For 12 crystals of space group Im-3m that contain germanium, the Young's modulus and Poisson's ratio were calculated with PET-OMat-S, using UPET. The results are given in the table below.

| crystal | Young's modulus (GPa) | Poisson's ratio |
|---|---|---|
| GaNi4Ge3 | 33.6 | 0.46 |
| Hf4Pt7Ge6 | 42.9 | 0.46 |
| AlNi4Ge3 | 53.8 | 0.43 |
| Zr4Pt7Ge6 | 68.6 | 0.42 |
| MnNi4Ge3 | 88.8 | 0.40 |
| Ti4Pd7Ge6 | 106.8 | 0.37 |
| Hf4Ni7Ge6 | 146.8 | 0.35 |
| Al3Ni4Ge | 154.5 | 0.34 |
| Ti4Ni7Ge6 | 154.8 | 0.33 |
| Zr4Ni7Ge6 | 160.5 | 0.33 |
| Ti4Ir7Ge6 | 223.9 | 0.31 |
| Zr4Ir7Ge6 | 240.5 | 0.29 |

The Poisson's ratio and the Young's modulus mostly move in opposite directions. A crystal with a higher Poisson's ratio usually has a lower Young's modulus.